### Band gap, density of states near the Fermi level and volume per atom of crystals that contain hydrogen

The workflow computed band gap, density of states near the Fermi level and volume per atom for 13 crystals that contain hydrogen. It used PBEsol as the method and VASP 6.6.1 as the program. The results are collected in the following table. Mean atomic masses are taken from the chemical formulas. They are not outputs of the calculations.

| crystal | structure | band gap (eV) | mean atomic mass (u) | DOS within 0.2 eV of the Fermi level (states/eV per atom) | volume per atom (Å³) |
|---|---|---|---|---|---|
| MnHSe2 | Cmcm | 0.000 | 53.5 | 0.54 | 17.064 |
| Cs2TiInH6 | Fm-3m | 0.000 | 43.5 | 0.64 | 17.161 |
| CaPdH3 | cubic perovskite | 0.000 | 29.9 | 0.14 | 9.948 |
| La2HC | R-3m | 0.000 | 72.7 | 0.44 | 18.902 |
| SrInH3 | cubic perovskite | 0.000 | 41.1 | 0.33 | 14.698 |
| ZrH2 | I4/mmm | 0.000 | 31.1 | 0.19 | 8.923 |
| BaInH3 | cubic perovskite | 0.000 | 51.0 | 0.39 | 15.221 |
| KPrH2 | P-3m1 | 0.000 | 45.5 | 1.92 | 17.455 |
| AlFe3H | Pm-3m | 0.000 | 39.1 | 0.74 | 9.616 |
| GaGePbH | P3m1 | 0.000 | 87.6 | 0.15 | 18.318 |
| ZrMoH | Amm2 | 0.000 | 62.7 | 0.60 | 12.972 |
| InCuH2O2 | C2 | 0.000 | 35.4 | 0.04 | 11.375 |
| LaH2 | rutile | 0.000 | 47.0 | 0.50 | 15.871 |

The volume per atom ranges from 8.923 Å³ for ZrH2 to 18.902 Å³ for La2HC. In this table, a larger volume per atom tends to go with a higher mean atomic mass. The tendency has exceptions. The tendency does not hold for every pair. For Cs2TiInH6, the volume per atom is larger than for ZrMoH (17.161 Å³ and 12.972 Å³), but the mean atomic mass is lower (43.5 u and 62.7 u). The band gaps here were calculated with PBEsol. Such band gaps are usually smaller than measured ones. These calculations do not show whether all of the crystals can be made. Some of them exist only on paper.